Volumes per atom of crystals with the rock-salt structure

The volumes per atom of 12 crystals with the rock-salt structure were calculated with PBEsol+D4 in VASP, and the results are collected in the following table. The mean atomic mass is not a result of the calculations but follows directly from the chemical formula.

| crystal | mean atomic mass (u) | volume per atom (Å³) |
|---|---|---|
| MgO | 20.15 | 9.2 |
| TiC | 29.94 | 9.8 |
| NbC | 52.46 | 10.9 |
| ZrC | 51.62 | 12.6 |
| ZrB | 51.02 | 14.2 |
| WGe | 128.24 | 16.4 |
| AgCl | 71.66 | 19.7 |
| HgTe | 164.09 | 26.4 |
| YSb | 105.33 | 28.1 |
| BaS | 84.70 | 31.7 |
| NaI | 74.95 | 32.0 |
| KI | 83.00 | 42.0 |

A larger volume per atom is, for most entries, accompanied by a higher mean atomic mass. This does not apply to every pair. NaI has a larger volume per atom than WGe (32.0 Å³ and 16.4 Å³) and nevertheless a lower mean atomic mass (74.95 u and 128.24 u). The volume per atom ranges from 9.2 Å³ for MgO to 42.0 Å³ for KI.